# Films with (11-20) faces: calculated density of states near the Fermi level and work function

The table below lists the density of states near the Fermi level and work function of 8 films with (11-20) faces, as calculated with PBE in Quantum ESPRESSO 7.5. Before these calculations, the crystal structures had been relaxed with a different method, PBEsol.

| crystal | crystal structure | film | DOS within 0.2 eV of the Fermi level (states/eV per atom) | work function (eV) |
|---|---|---|---|---|
| MoP(11-20) | WC type | 9.6 Å | 0.9 | 4.5 |
| HfN(11-20) | wurtzite | 5.2 Å | 0.4 | 3.1 |
| TaNbC2(11-20) | P-6m2 | 7.4 Å | 0.5 | 4.1 |
| Ti3Cr2N5(11-20) | – | 7 Å, Cr at the surface | 0.4 | 4.2 |
| SrLa(11-20) | – | 8 Å, Sr at the surface | 1.9 | 2.6 |
| CrB2(11-20) | P6/mmm | 7.4 Å | 0.6 | 5.5 |
| CaSi2(11-20) | – | 8 Å, Ca at the surface | 0.3 | 3.8 |
| NbMoN2(11-20) | P-6m2 | 8.7 Å | 0.4 | 4.2 |

The values for density of states near the Fermi level and work function appear unrelated in this table. Looking at the work function column, CrB2(11-20) stands at the top with 5.5 eV, whereas SrLa(11-20), at 2.6 eV, has the smallest work function of the table.